The table lists ionisation energy and electron affinity for 7 sheets that contain tin, all calculated with LAK in VASP. Before these calculations, the structures had been relaxed with PBE.

<table>
<tr><th>crystal</th><th>ionisation energy (eV)</th><th>electron affinity (eV)</th></tr>
<tr><td>TiSn2Se6</td><td>6.1</td><td>5.575</td></tr>
<tr><td>HfSnSe4</td><td>6.2</td><td>6.103</td></tr>
<tr><td>HfSnSe2S2</td><td>6.5</td><td>6.077</td></tr>
<tr><td>TiSnS4</td><td>6.9</td><td>6.270</td></tr>
<tr><td>ZrTiSn2S8</td><td>7.0</td><td>6.229</td></tr>
<tr><td>ZrSnS4</td><td>7.1</td><td>6.173</td></tr>
<tr><td>ZrSn2S6</td><td>7.1</td><td>5.552</td></tr>
</table>

The data gave no sign of a clear link between ionisation energy and electron affinity. The largest electron affinity was found for TiSnS4, at 6.270 eV. The smallest electron affinity was that of ZrSn2S6, at 5.552 eV.